**Calculated density and volume per atom for crystals of two elements**

Calculated with r2SCAN+SOC in the unnamed code: density and volume per atom for 8 crystals of two elements. The mean atomic mass is fixed by the formula and is not a result of the runs.

```
crystal	density (g/cm³)	mean atomic mass (u)	volume per atom (Å³)
AsTe2 (CdI2 type)	6.5	110.0	28.11
PtAs (NiAs type)	12.6	135.0	17.76
BeTe (zinc blende)	5.0	68.3	22.63
SiTe2 (CdI2 type)	5.3	94.4	29.45
Hf2Mo (I4/mmm)	12.7	151.0	19.76
ZnAu (P4/nmm)	13.6	131.2	16.06
InAu (P4/nmm)	12.0	155.9	21.52
PdTe (NiAs type)	8.9	117.0	21.76
```

Volume per atom is largest for SiTe2 (29.45 Å³) and smallest for ZnAu (16.06 Å³). Volume per atom tends to be smaller where density is higher. AsTe2 and BeTe go against this: AsTe2 has the higher density (6.5 g/cm³ against 5.0 g/cm³) but the larger volume per atom (28.11 Å³ against 22.63 Å³). The mean atomic mass of AsTe2 is 110.0 u, that of BeTe is 68.3 u. This outweighs the larger volume per atom of AsTe2, so AsTe2 is the denser of the two. The 4 crystals that contain tellurium have a mean volume per atom of 25.49 Å³, the rest 18.77 Å³.